# Calculated work function, surface energy and density of states near the Fermi level of films with (010) faces

This table gives work function, surface energy and density of states near the Fermi level for 10 films with (010) faces. None of these values are measured. They come from PBE calculations carried out in VASP.

```
crystal          crystal structure   film  work function (eV)  surface energy (J/m²)  DOS within 0.2 eV of the Fermi level (states/eV per atom)
HfTiSi2(010)                Pmc2_1  5.1 Å                4.12                   2.32                                                        1.1
LiAg3Pd2H4(010)               Amm2  6.9 Å                4.52                   0.51                                                        0.2
ScNbSi4(010)                  Amm2  7.3 Å                4.47                   1.70                                                        0.6
TiRe(010)                     Cmmm  9.1 Å                4.77                   2.49                                                        1.2
TaNb3O8(010)                  Cmmm  3.5 Å                5.48                   1.17                                                        0.6
WMo(010)                      Cmmm  6.8 Å                4.73                   3.09                                                        0.9
Fe2NiPt(010)                  C2/m  6.7 Å                4.43                   2.01                                                        1.0
TiNb3O8(010)                  Cmmm  6.9 Å                4.10                   0.62                                                        0.7
FeCo(010)                     Cmme  6.0 Å                4.83                   2.26                                                        1.0
NiCu4Ag(010)                    Cm  7.4 Å                4.49                   1.38                                                        0.4
```

Crystals with a higher surface energy mostly have a higher density of states near the Fermi level as well, though this is a tendency and not a strict rule. The trend does not hold for WMo(010) and HfTiSi2(010). The surface energy is 3.09 J/m² for WMo(010) and 2.32 J/m² for HfTiSi2(010), while the density of states near the Fermi level is 0.9 states/eV per atom and 1.1 states/eV per atom respectively, so the density of states near the Fermi level of WMo(010) is lower. Of the crystals in the table, 3 contain niobium. Their mean surface energy is 1.16 J/m², while the others average 2.01 J/m². The surface energy ranges from 0.51 J/m² for LiAg3Pd2H4(010) to 3.09 J/m² for WMo(010).